Listed are 15 gallium-doped crystals with their maximum atomic spin moment and substitution energy, as calculated with PBE in Quantum ESPRESSO.

| crystal | crystal structure | defect | max. spin moment of an atom (μB) | substitution energy (eV) |
|---|---|---|---|---|
| NiWO4 | P2/c | Ga-doped, cell of 24 atoms | 1.38 | -1.93 |
| Sn2Se3S | – | Ga-doped, sheet, cell of 36 atoms | 0.05 | 0.68 |
| CdI2 | – | Ga-doped, sheet, cell of 36 atoms | 0.29 | 0.94 |
| TiSnO4 | I-4m2 | Ga-doped, cell of 30 atoms | 0.26 | 1.16 |
| HfGe2SnO8 | I-4 | Ga-doped, cell of 48 atoms | 0.09 | 1.46 |
| FeNiB2 | Amm2 | Ga-doped, cell of 24 atoms | 1.25 | 2.59 |
| Si3Ge3N8 | R3 | Ga-doped, cell of 28 atoms | 0.10 | 2.67 |
| SiGeN2O | Cm | Ga-doped, cell of 30 atoms | 0.16 | 3.99 |
| Si2N2O | Cmc2_1 | Ga-doped, cell of 30 atoms | 0.11 | 4.10 |
| ZrHfSi2O8 | I-4 | Ga-doped, cell of 24 atoms | 0.09 | 4.65 |
| Zr2SiSnO8 | I-4m2 | Ga-doped, cell of 48 atoms | 0.09 | 5.29 |
| MgHfSi2O7 | C2 | Ga-doped, cell of 33 atoms | 0.12 | 5.35 |
| Sc2Si2O7 | C2/m | Ga-doped, cell of 33 atoms | 0.31 | 5.55 |
| Si3GeO8 | C2 | Ga-doped, cell of 24 atoms | 0.13 | 5.73 |
| HfSiO4 | F-43m | Ga-doped, cell of 24 atoms | 0.10 | 5.89 |

Of the crystals listed, Ga-doped NiWO4 has the largest maximum atomic spin moment (1.38 μB) and Ga-doped Sn2Se3S the smallest maximum atomic spin moment (0.05 μB). The maximum atomic spin moment and the substitution energy show no clear relation in this table. The defects carry no charge, and atoms added or removed are taken from or given to the pure elements.